Each row of the table is one of 16 elemental crystals, and the columns give its mean nearest-neighbour distance and Fermi velocity. The numbers were calculated in VASP 6.6.1 with HSE06.

| crystal | mean nearest-neighbour distance (Å) | mean Fermi velocity (×10⁵ m/s) |
|---|---|---|
| Ru (fcc) | 2.6583 | 9.142 |
| Nb (hcp) | 2.8440 | 6.253 |
| Ru (bcc) | 2.6094 | 6.917 |
| Li (hcp) | 3.0651 | 9.653 |
| Li (R-3m) | 3.0521 | 9.390 |
| Sb (bcc) | 3.2353 | 16.663 |
| Ag (bcc) | 2.8563 | 16.279 |
| Au (fcc) | 2.9181 | 16.598 |
| Ta (hcp) | 2.8841 | 6.240 |
| Li (bcc) | 2.9941 | 10.298 |
| Ru (hcp) | 2.6214 | 9.344 |
| Li (fcc) | 3.0699 | 9.631 |
| Cu (fcc) | 2.5653 | 14.836 |
| Cu (bcc) | 2.4977 | 14.030 |
| Cu (hcp) | 2.5669 | 13.391 |
| Ti (hcp) | 2.8566 | 4.843 |

We see no clear connection between the Fermi velocity and the mean nearest-neighbour distance of these crystals.